Debye temperature, Poisson's ratio, density and Young's modulus of crystals that contain zinc

This covers 9 crystals that contain zinc. For each one the table gives Debye temperature, Poisson's ratio, density and Young's modulus, calculated with r2SCAN in the unnamed code.

\begin{tabular}{lrrrr}
\hline
crystal & elastic Debye temperature (K) & Poisson's ratio & density (g/cm³) & Young's modulus (GPa) \\
\hline
Zn2GaPN4 (I-4) & 666.46 & 0.2677 & 5.63 & 278.9 \\
ZnS (rock salt) & 431.39 & 0.2673 & 4.99 & 137.4 \\
ZnO (wurtzite) & 399.44 & 0.3721 & 5.72 & 115.2 \\
Cu2ZnSnS4 (I-42m) & 324.17 & 0.3190 & 4.60 & 84.1 \\
Zn2CdO3 (Cmc2\_1) & 322.86 & 0.3918 & 6.15 & 87.5 \\
ZnCdO2 (Cm) & 288.67 & 0.4018 & 6.29 & 74.6 \\
ZnCuAgSnS4 (I-4) & 271.59 & 0.3466 & 4.71 & 64.3 \\
ZnCd5O6 (P31m) & 233.00 & 0.4195 & 6.49 & 54.3 \\
ZnAg2SnS4 (I-42m) & 228.91 & 0.3677 & 4.78 & 49.1 \\
\hline
\end{tabular}

For density, ZnCd5O6 is at the top with 6.49 g/cm³. Cu2ZnSnS4 is at the bottom with 4.60 g/cm³. There is a rough trend. A higher Poisson's ratio mostly comes with a higher density. Compare Cu2ZnSnS4 with ZnS. Cu2ZnSnS4 has a higher Poisson's ratio (0.3190 against 0.2673). Its density, though, is lower: 4.60 g/cm³ against 4.99 g/cm³. Group the crystals by whether they contain sulfur. The 4 that do have a mean density of 4.77 g/cm³. The others come to 6.06 g/cm³.